# A comparison of minimum direct gap, density, formation energy and volume per atom across crystals of space group P3m1

For 8 crystals of space group P3m1, the minimum direct gap, density, formation energy and volume per atom were calculated with r2SCAN+rVV10 using VASP 6.6.1, and the results are gathered in the following table.

| crystal | minimum direct gap (eV) | density (g/cm³) | formation energy (eV/atom) | volume per atom (Å³) |
|---|---|---|---|---|
| LaYO3 | 4.83 | 6.167 | -3.85 | 14.85 |
| ScGaN2 | 2.65 | 4.598 | -1.27 | 12.88 |
| MgPbTeSe | 1.95 | 5.019 | -0.72 | 36.24 |
| Ga3InS4 | 1.79 | 4.144 | -0.77 | 22.65 |
| HfPtS4 | 1.73 | 6.619 | -1.19 | 20.98 |
| TiAsCl | 1.17 | 4.074 | -1.11 | 21.50 |
| MgGeN2 | 0.57 | 4.346 | -0.59 | 11.93 |
| W4TeSe5S2 | 0.47 | 8.908 | -0.60 | 20.54 |

As a rough tendency, rather than a strict rule, the minimum direct gap is smaller for those crystals whose formation energy is higher. An exception can be seen in MgPbTeSe compared with HfPtS4, since MgPbTeSe has a higher formation energy (-0.72 eV/atom as opposed to -1.19 eV/atom) but a larger minimum direct gap (1.95 eV as opposed to 1.73 eV).